# Calculated Fermi velocity and density of states near the Fermi level for crystals of space group I4/mmm

Below you'll find Fermi velocity and density of states near the Fermi level of 11 crystals of space group I4/mmm, as calculated with WC in FLEUR. For the structures themselves, a prior relaxation with r2SCAN was used. Mean atomic masses are taken from the formulas rather than calculated.

| crystal | mean Fermi velocity (×10⁵ m/s) | mean atomic mass (u) | DOS within 0.2 eV of the Fermi level (states/eV per atom) |
|---|---|---|---|
| Cr2Al | 2.76 | 43.66 | 0.852 |
| FeCo2Pd | 3.13 | 70.03 | 1.006 |
| GaRu3 | 3.49 | 93.23 | 1.179 |
| AlNi2 | 3.93 | 48.12 | 0.637 |
| Nb2W | 5.22 | 123.22 | 0.977 |
| Pt | 6.55 | 195.08 | 1.129 |
| Au3Pt | 8.67 | 196.50 | 0.337 |
| AlCu2 | 10.41 | 51.36 | 0.235 |
| AlAg2 | 11.82 | 80.91 | 0.225 |
| Cd | 14.27 | 112.41 | 0.309 |
| In | 14.73 | 114.82 | 0.451 |

In general, a higher density of states near the Fermi level goes with a lower Fermi velocity in this table. Pt goes against this: its density of states near the Fermi level is higher than that of Cr2Al (1.129 states/eV per atom against 0.852 states/eV per atom), yet its Fermi velocity is higher, 6.55 ×10⁵ m/s against 2.76 ×10⁵ m/s. In and AlCu2 break the pattern as well. The density of states near the Fermi level of In is higher, at 0.451 states/eV per atom compared with 0.235 states/eV per atom, but its Fermi velocity (14.73 ×10⁵ m/s) is higher than that of AlCu2 (10.41 ×10⁵ m/s). In has the highest Fermi velocity here (14.73 ×10⁵ m/s), and Cr2Al the lowest (2.76 ×10⁵ m/s).